Crystals that contain calcium: formation energy and band gap from calculations

Let's start with the table. It holds the formation energy and band gap of 9 crystals that contain calcium, all computed with PBEsol in VASP 6.6.1.

| crystal | structure | formation energy (eV/atom) | band gap (eV) |
|---|---|---|---|
| Ca2SiO4 | P2_1/c | -3.16 | 4.769 |
| CaHfTiPbO6 | Pm | -2.92 | 2.702 |
| Ca4BiAsO | Cmcm | -1.65 | 0.881 |
| CaV4O8 | R-3m | -2.53 | 0.000 |
| CaHgBr3 | R3c | -1.34 | 0.000 |
| Ca2Sn | P6_3/mmc | -0.69 | 0.000 |
| SrCaW2S6 | P4/mmm | -0.88 | 0.000 |
| CaCdPt2 | Heusler | -0.49 | 0.000 |
| CaCd3 | Cu3Au type | -0.23 | 0.000 |

The formation energy is highest for CaCd3 (-0.23 eV/atom) and lowest for Ca2SiO4 (-3.16 eV/atom). If you sort by band gap, the formation energy tends to drop as you go along. It is a tendency, not a strict rule. Ca4BiAsO and CaV4O8 go against the trend. Ca4BiAsO has the larger band gap of the two (0.881 eV versus 0.000 eV), but its formation energy of -1.65 eV/atom is higher than the -2.53 eV/atom we get for CaV4O8. A quick split helps here: the 4 crystals that contain oxygen come to -2.56 eV/atom in mean formation energy, the others to -0.73 eV/atom.